The elastic constant C11, Debye temperature and Poisson's ratio in the following table are calculated values. They were obtained with SevenNet-0 in SevenNet 0.13.0 for 13 crystals of two elements.

| crystal | C11 (GPa) | elastic Debye temperature (K) | Poisson's ratio |
|---|---|---|---|
| K2O (antifluorite) | 72.4 | 294.3 | 0.2691 |
| LaAs (rock salt) | 128.0 | 226.1 | 0.3154 |
| MgSe (wurtzite) | 76.5 | 276.4 | 0.3173 |
| ScAl2 (cubic Laves) | 134.2 | 415.9 | 0.3406 |
| Mg3Bi2 (P-3m1) | 35.8 | 142.6 | 0.3486 |
| AlRu (CsCl type) | 241.2 | 380.6 | 0.3533 |
| ZrCo2 (cubic Laves) | 218.8 | 324.5 | 0.3763 |
| LaZn (CsCl type) | 64.8 | 163.8 | 0.3767 |
| CdS (wurtzite) | 70.0 | 194.5 | 0.3801 |
| HfZn2 (cubic Laves) | 154.0 | 220.7 | 0.3845 |
| Zn3O4 (Fd-3m) | 175.5 | 347.9 | 0.4067 |
| TiMo (CsCl type) | 250.1 | 290.1 | 0.4141 |
| CrB2 (P6/mmm) | 431.4 | 481.6 | 0.4320 |

Crystals with a higher elastic constant C11 tend to have a higher Debye temperature as well. Not every pair fits. Take TiMo (elastic constant C11 250.1 GPa, Debye temperature 290.1 K) and ScAl2 (elastic constant C11 134.2 GPa, Debye temperature 415.9 K): TiMo has the higher elastic constant C11, yet its Debye temperature is lower. The highest Debye temperature in the table belongs to CrB2 and the lowest Debye temperature to Mg3Bi2.